**Band gap and maximum zone-centre phonon frequency without LO shift of crystals that contain indium**

Table below has 8 crystals that contain indium. Columns: band gap and maximum zone-centre phonon frequency without LO shift. All values calculated with optB88-vdW in SIESTA.

<table>
<tr><th>crystal</th><th>band gap (eV)</th><th>max. phonon at Γ, no LO shift (cm⁻¹)</th></tr>
<tr><td>GaInAsP (P3m1)</td><td>0.000</td><td>309</td></tr>
<tr><td>InBN2 (R3m)</td><td>0.824</td><td>1134</td></tr>
<tr><td>NaInBr4 (P3m1)</td><td>0.000</td><td>172</td></tr>
<tr><td>InCuBr4 (C2/m)</td><td>0.291</td><td>199</td></tr>
<tr><td>In2SbP (P3m1)</td><td>0.000</td><td>280</td></tr>
<tr><td>InBr (CsCl type)</td><td>1.221</td><td>31</td></tr>
<tr><td>InAgS2 (I-42d)</td><td>0.292</td><td>303</td></tr>
<tr><td>ScInN2 (R-3m)</td><td>1.837</td><td>566</td></tr>
</table>

Checked maximum zone-centre phonon frequency without LO shift against band gap. No clear relation in this set.